The band gap, volume per atom and density of crystals that contain tellurium

Below are 9 crystals that contain tellurium. For each, the band gap, volume per atom and density were calculated. The calculations used r2SCAN in VASP.

| crystal | band gap (eV) | volume per atom (Å³) | density (g/cm³) |
|---|---|---|---|
| RuTe2 (Pa-3) | 0.283 | 22.26 | 8.86 |
| MgHgTe2 (Imma) | 0.000 | 28.07 | 7.10 |
| Zn6Te5Se (Cmmm) | 0.000 | 23.06 | 6.66 |
| Ge4Sn3Te7 (C2/m) | 0.000 | 28.99 | 6.30 |
| Ge4SnTe5 (Cm) | 0.495 | 29.10 | 5.98 |
| Ge4Te3Se (Pm) | 0.476 | 27.06 | 5.77 |
| NbAg3Te3S (R3m) | 1.134 | 31.42 | 5.49 |
| Sc4GeSnTe8 (C222) | 0.464 | 30.19 | 5.47 |
| Rb3TeF (Pm-3m) | 2.788 | 33.75 | 3.97 |

In most pairs of crystals, the one with the larger band gap has the lower density. Check RuTe2 and Zn6Te5Se for yourself. RuTe2 has the larger band gap (0.283 eV, against 0.000 eV for Zn6Te5Se), yet its density (8.86 g/cm³) is higher than that of Zn6Te5Se (6.66 g/cm³).